**Band gap, effective electron mass and effective hole mass in a set of crystals of four elements**

Here are 11 crystals of four elements. The columns show band gap, effective electron mass and effective hole mass. These are calculated values. The method is LDA, and the program is GPAW. The geometries were not relaxed in this step. They had been relaxed with PBEsol before.

```
crystal             band gap (eV)  electron mass (mₑ)  hole mass (mₑ)
MnZn3Te3Se (Amm2)            0.44                 1.1             0.2
MgZn8CdSe10 (Pm)             1.02                 0.1             0.3
Cs2AgBiCl6 (Fm-3m)           1.49                 0.4             0.4
Mg2Zn3CdS6 (P31m)            1.99                 0.2             0.5
NaLi3Ga4S8 (P-4)             2.67                 0.3             0.6
BaCuSeF (P4/nmm)             1.33                 0.4             0.6
MgCd2C3N6 (C2/m)             2.36                 0.8             0.9
MgAg2SiS4 (I-4)              1.61                 0.2             1.1
SiGe2SnO8 (Imm2)             1.69                 0.3             1.3
Sr2TiPbO6 (P4mm)             0.78                 0.3             1.5
Li2TiGeO5 (P4/nmm)           3.52                 2.4             1.5
```

Among these crystals, Li2TiGeO5 has the largest effective electron mass. MgZn8CdSe10 has the smallest one. There is no clear trend between the effective electron mass and the band gap. High and low values are mixed.

Not all of these crystals may be possible to make. Calculations of this kind cannot tell. Some are known only on paper.